**Results for platinum vacancies: gap between filled and empty levels and outward shift of the neighbours**

The values in this table come from PBE calculations in GPAW 26.7.0 and cover the gap between filled and empty levels and outward shift of the neighbours of 8 platinum vacancies.

| crystal | crystal structure | defect | gap between filled and empty levels (eV) | mean outward shift of neighbours (Å) |
|---|---|---|---|---|
| TiPtGe | half-Heusler | Pt vacancy, cell of 23 atoms | 0.61 | -0.140 |
| TiPtSi | half-Heusler | Pt vacancy, cell of 23 atoms | 0.63 | -0.138 |
| PtSe2 | – | Pt vacancy, sheet, cell of 35 atoms | 0.45 | -0.096 |
| PtSiS | P2_13 | Pt vacancy, cell of 23 atoms | 0.35 | 0.024 |
| K2Pt4Se3S3 | Cm | Pt vacancy (site 3 of 3), cell of 23 atoms | 0.08 | 0.249 |
| Pt4SeS7 | – | Pt vacancy (next to 6 S), sheet, cell of 35 atoms | 0.22 | 0.269 |
| K2PtBr4 | P4/mmm | Pt vacancy, +2.4% biaxial strain in the (001) plane, cell of 27 atoms | 0.00 | 0.434 |
| CdPtF6 | R-3 | Pt vacancy, cell of 31 atoms | 0.00 | 0.445 |

In general, the gap between filled and empty levels falls as the outward shift of the neighbours rises, although not in every case. The Pt vacancy in TiPtSi departs from this tendency: its outward shift of the neighbours is larger than that of the Pt vacancy in TiPtGe (-0.138 Å against -0.140 Å), yet its gap between filled and empty levels is larger (0.63 eV against 0.61 eV).